Calculated distance to the site's neighbours and change in volume per atom are given here for 12 point defects in crystals that contain oxygen. The method is CHGNet 0.3.0, and the program is the chgnet package.

```
crystal,crystal structure,defect,mean distance to neighbours (Å),change in volume (%)
SrZrO3,cubic perovskite,8.33% N,2.101,0.6
Hf3TiO8,P-43m,"La-doped, cell of 48 atoms",2.237,2.5
CaCd5O6,C2/m,"S-doped, cell of 24 atoms",2.594,5.0
SiO2,Ima2,6.25% N,1.673,1.8
NbAlO4,C2/m,16.7% Ga,1.995,1.0
Ba5Ta4O15,P-3m1,"As-doped, cell of 24 atoms",2.494,8.1
TiIrO4,Cmmm,"H-doped, cell of 24 atoms",1.924,0.1
Ga2O3,C2/m,16.7% N,1.981,0.8
MgZn3O4,Cm,"Ga-doped, −2.4% biaxial strain in the (11-20) plane, cell of 32 atoms",1.885,0.2
LiVNiO4,Cmcm,"Pb-doped, cell of 28 atoms",2.423,6.5
Al2O3,R-3c,"Cr-doped, cell of 40 atoms",2.003,1.1
LuScSi2O7,C2,"Al-doped, cell of 44 atoms",1.762,0.8
```

- At 8.1 %, As-doped Ba5Ta4O15 has the largest change in volume per atom in the table. At the other end stands H-doped TiIrO4, with 0.1 %.
- Crystals with a larger distance to the site's neighbours mostly have a larger change in volume per atom as well. The rule has exceptions.
- Compare SrZrO3 with 8.33% N with SiO2 with 6.25% N. The distance to the site's neighbours of SrZrO3 with 8.33% N is larger: 2.101 Å against 1.673 Å. The change in volume per atom of SrZrO3 with 8.33% N is smaller: 0.6 % against 1.8 %.